Mean nearest-neighbour distance and maximum atomic spin moment of crystals of space group C2: calculated values

In the table that follows, 13 crystals of space group C2 are listed together with their mean nearest-neighbour distance and maximum atomic spin moment. These values were not measured but calculated, with PBEsol in the unnamed code. Unlike the other columns, the mean atomic mass was not calculated but taken from the chemical formula.

| crystal | mean atomic mass (u) | mean nearest-neighbour distance (Å) | max. spin moment of an atom (μB) |
|---|---|---|---|
| GaFe2AgTe4 | 100.0 | 2.5747 | 2.9 |
| FeNi | 57.3 | 2.4535 | 2.6 |
| FePdSnPb3 | 150.4 | 2.8699 | 2.5 |
| Fe2Cu2Te3S | 81.7 | 2.3034 | 2.2 |
| FePdSn2Pb2 | 135.7 | 2.8268 | 2.2 |
| FePdSn3Pb | 120.9 | 2.8020 | 1.9 |
| V6O7F5 | 28.5 | 1.9119 | 1.5 |
| LiVP3HO10 | 19.5 | 1.5261 | 1.5 |
| Co6AsP | 57.4 | 2.2300 | 1.3 |
| K4MoCO6 | 30.0 | 1.9141 | 0.8 |
| YTiTa2O8 | 52.2 | 1.9551 | 0.7 |
| Li4VCO6 | 15.6 | 1.6613 | 0.7 |
| SrCu2Pb3O6 | 77.7 | 2.1370 | 0.2 |

Among the crystals of the table, GaFe2AgTe4 had the largest maximum atomic spin moment, at 2.9 μB, and SrCu2Pb3O6 the smallest, at 0.2 μB. The maximum atomic spin moment and the mean nearest-neighbour distance went largely together: a larger maximum atomic spin moment usually came with a larger mean nearest-neighbour distance. This did not hold for LiVP3HO10 and SrCu2Pb3O6. The maximum atomic spin moment of LiVP3HO10 was larger (1.5 μB against 0.2 μB), while its mean nearest-neighbour distance was smaller (1.5261 Å against 2.1370 Å). Averaged over the 6 crystals that contain iron, the maximum atomic spin moment came to 2.4 μB, against 1.0 μB for the remaining crystals.